**Niobium-doped crystals: substitution energy, change in volume per atom and distance to the site's neighbours**

This table covers 9 niobium-doped crystals. For each crystal it gives substitution energy, change in volume per atom and distance to the site's neighbours. The values come from PET-OMAD-S calculations run in UPET.

```
crystal     crystal structure                      defect  substitution energy (eV)  change in volume (%)  mean distance to neighbours (Å)
Ba2MgWO6                Fm-3m  Nb-doped, cell of 40 atoms                      -0.5                  0.50                             1.99
TaWSi4                   Cmmm  Nb-doped, cell of 36 atoms                      -0.3                  0.01                             2.64
Ti6Al16Ir7              Fm-3m  Nb-doped, cell of 29 atoms                       0.1                  0.02                             3.02
TiW2                CdI2 type  Nb-doped, cell of 27 atoms                       0.2                  0.41                             2.74
Ti5Si3               P6_3/mcm  Nb-doped, cell of 48 atoms                       0.2                  0.37                             2.62
V3Pt                    Pm-3n  Nb-doped, cell of 32 atoms                       0.3                  1.16                             2.81
Zr3HfC4                 Pm-3m  Nb-doped, cell of 32 atoms                       0.4                 -0.77                             2.29
ZrTi2N3                I4/mmm  Nb-doped, cell of 30 atoms                       1.3                  0.72                             2.22
Zr2Hf2N3                  R3m  Nb-doped, cell of 28 atoms                       1.3                 -0.64                             2.27
```

For Nb-doped Zr3HfC4 the distance to the site's neighbours is 2.29 Å, and for Nb-doped Zr2Hf2N3 it is 2.27 Å. These are close. The substitution energy is 0.4 eV and 1.3 eV, which is a clear difference. No clear tendency links the distance to the site's neighbours to the substitution energy in these data. Averaged over the 3 crystals that contain zirconium, the substitution energy is 1.0 eV. Averaged over the others, it is 0.0 eV. The workflow treats the defects as neutral. The reference for exchanged atoms is the pure elements.